Band gaps of crystals that contain nitrogen

For 12 crystals that contain nitrogen we have calculated the band gaps with rev-vdW-DF2, using CP2K 2026.2, and the results are collected in the following table. All crystal structures were first relaxed with a different method, namely PBEsol, and then used in these calculations. The mean atomic mass in the table is not a result of the calculations. It follows directly from the formula.

| crystal | band gap (eV) | mean atomic mass (u) |
|---|---|---|
| NbMoN2 (P-6) | 0.000 | 54 |
| TaVN (P3m1) | 0.000 | 82 |
| BC2N (P222_1) | 2.267 | 12 |
| ZrWMo4N6 (P3m1) | 0.000 | 62 |
| ZrHf3Ti2C3N3 (P31m) | 0.000 | 67 |
| AlN (zinc blende) | 3.374 | 20 |
| Sc2InN3 (Immm) | 1.106 | 41 |
| ZrNb2MoN4 (P-6m2) | 0.000 | 54 |
| Sc2AlN3 (Immm) | 0.480 | 26 |
| Y2Sc2GaN5 (R3m) | 0.376 | 41 |
| Ga3InN4 (Cm) | 0.952 | 48 |
| ScInN2 (Cm) | 1.506 | 47 |

As a broad tendency, the crystals with the larger band gap are those with the lower mean atomic mass, but the tendency admits exceptions. The tendency does not hold for ScInN2 and Sc2AlN3. Here the crystal with the larger band gap, ScInN2 (1.506 eV against 0.480 eV), has the higher mean atomic mass: 47 u against 26 u. Averaged over the 3 crystals that contain molybdenum, the band gap comes to 0.000 eV, compared with 1.118 eV for the rest.